Table: density and volume per atom of crystals of two elements

The table lists density and volume per atom for 12 crystals of two elements, calculated with HSE06 in the unnamed code. The mean atomic mass follows directly from the formula and is not a calculated value.

```
crystal	density (g/cm³)	volume per atom (Å³)	mean atomic mass (u)
CuAu (P4/mmm)	14.57	14.8	130.26
WS2 (R3m)	7.74	17.7	82.65
CdTe (rock salt)	7.06	28.2	120.00
CdSe (rock salt)	6.92	23.0	95.69
TiTe2 (CdI2 type)	6.17	27.2	101.02
AlIn (P6/mmm)	5.20	22.6	70.90
SnS2 (CdI2 type)	4.39	23.1	60.94
Al2O3 (R3m)	3.76	9.0	20.39
AlAs (zinc blende)	3.67	23.0	50.95
SiO2 (P3_121)	2.63	12.6	20.03
Na2S (antifluorite)	1.88	23.0	26.01
MgH2 (fluorite)	1.65	8.8	8.77
```

The mean atomic mass and the density tend to rise together, with some exceptions. Not every pair follows this. For TiTe2 the mean atomic mass is 101.02 u, for WS2 it is 82.65 u, yet the density of TiTe2, at 6.17 g/cm³, is lower than the 7.74 g/cm³ of WS2. Although the atoms of TiTe2 are heavier than those of WS2, each takes up 27.2 Å³ against 17.7 Å³. Since density is mean atomic mass divided by volume per atom, that is the full reason TiTe2 is less dense.